Table of density of states near the Fermi level and work function, calculated with WC in GPAW, covering 10 films that contain silicon. Structures were relaxed beforehand with PBEsol.

| crystal | crystal structure | film | DOS within 0.2 eV of the Fermi level (states/eV per atom) | work function (eV) |
|---|---|---|---|---|
| Pt2SiGe(010) | Pmc2_1 | 18.1 Å | 0.4 | 4.681 |
| PdPtSi2(100) | Pmn2_1 | 7.1 Å | 0.4 | 4.844 |
| VSi2(0001) | P6_222 | 8.4 Å | 1.0 | 4.173 |
| HfTaNbSi6(001) | – | 13 Å, Hf at the surface | 0.6 | 3.539 |
| Ta2NbSi6(001) | – | 13 Å, Ta at the surface | 0.7 | 4.224 |
| TiSiGe(001) | C2/c | 8.6 Å | 0.9 | 3.925 |
| WMoSi4(110) | Cmme | 7.8 Å | 0.4 | 4.847 |
| Hf3Pd3Si2Pb(001) | – | 11 Å, Pb at the surface | 0.5 | 4.055 |
| FeCoSi4(110) | – | 8 Å, Co at the surface | 0.8 | 4.910 |
| CaSi2(10-11) | R-3m | 16.1 Å | 0.4 | 3.864 |

No clear trend links the work function to the density of states near the Fermi level here.